# Computed elastic constant C12, elastic constant C11 and Debye temperature for crystals of three elements

For 8 crystals of three elements, the elastic constant C12, elastic constant C11 and Debye temperature were obtained from PET-OMat-S+D3(BJ) calculations in UPET 0.3.1 and are collected in the following table.

| crystal | C12 (GPa) | C11 (GPa) | elastic Debye temperature (K) |
|---|---|---|---|
| Mg2AsI (R3m) | 33 | 58.7 | 177.8 |
| HgCdTe2 (R3m) | 32 | 59.7 | 135.7 |
| MgPbP2 (I-42d) | 45 | 65.5 | 229.7 |
| Hg2TeSe (R3m) | 34 | 66.8 | 137.2 |
| Mg3TeSe2 (I-4m2) | 28 | 67.8 | 211.4 |
| Ga5AsP4 (I-4) | 45 | 132.3 | 398.0 |
| CaLiH3 (cubic perovskite) | 8 | 139.3 | 896.5 |
| Y2Sc3N5 (R-3m) | 93 | 362.8 | 739.8 |

Crystals with a higher Debye temperature tend to have a higher elastic constant C11 as well. An exception is found for Mg2AsI and HgCdTe2. The Debye temperature of Mg2AsI is higher (177.8 K against 135.7 K), yet its elastic constant C11 is lower (58.7 GPa against 59.7 GPa). The mean Debye temperature amounts to 161.4 K for the 3 crystals that contain tellurium and to 488.4 K for the others.